Calculated minimum direct gap, electron affinity and ionisation energy for films with (010) faces

Calculated minimum direct gap, electron affinity and ionisation energy of 12 films with (010) faces are collected in the table. All values were obtained with HSE06 in VASP 6.6.1. The geometries entering these calculations had been relaxed with PBEsol.

| crystal | crystal structure | film | minimum direct gap (eV) | electron affinity (eV) | ionisation energy (eV) |
|---|---|---|---|---|---|
| ScAlN2(010) | Pmmn | 8.7 Å | 2.34 | 2.3 | 4.602 |
| ScInN2(010) | C2/m | 8.1 Å | 0.63 | 4.1 | 4.650 |
| SiGe(010) | Imm2 | 12.9 Å, H-capped | 1.34 | 3.6 | 4.733 |
| GeSnTeSe(010) | R3m | 8.4 Å | 1.10 | 3.9 | 4.861 |
| CdAs(010) | – | 8 Å, As at the surface | 1.28 | 3.7 | 4.925 |
| Sb4Te3Se3(010) | C2/m | 4.2 Å | 2.11 | 3.5 | 5.588 |
| Mg2SeS(010) | Pmmn | 5.3 Å | 3.47 | 2.5 | 5.872 |
| SiSnSO3(010) | – | 9 Å, S at the surface | 2.29 | 3.8 | 5.989 |
| ZnCd3Se2S2(010) | Cm | 10.3 Å | 2.73 | 3.8 | 6.515 |
| CsSO2F(010) | Pnma | 12.6 Å | 5.87 | 1.6 | 7.488 |
| HfTiO4(010) | P2_1/m | 7.7 Å | 5.55 | 3.0 | 8.507 |
| TiO2(010) | Pnma | 5.6 Å | 5.11 | 3.8 | 8.928 |

CsSO2F(010) has the largest minimum direct gap in the table, and ScInN2(010) has the smallest minimum direct gap. The ionisation energy mostly increases together with the minimum direct gap. ScAlN2(010) departs from this trend. Its minimum direct gap is larger than that of CdAs(010) (2.34 eV against 1.28 eV), yet its ionisation energy is lower (4.602 eV against 4.925 eV). A second exception is found for CsSO2F(010) and TiO2(010). CsSO2F(010) has the larger minimum direct gap of the two (5.87 eV against 5.11 eV), yet its ionisation energy is lower than that of TiO2(010) (7.488 eV against 8.928 eV). For the 4 crystals that contain oxygen, the mean minimum direct gap is 4.71 eV. The remaining crystals average 1.88 eV.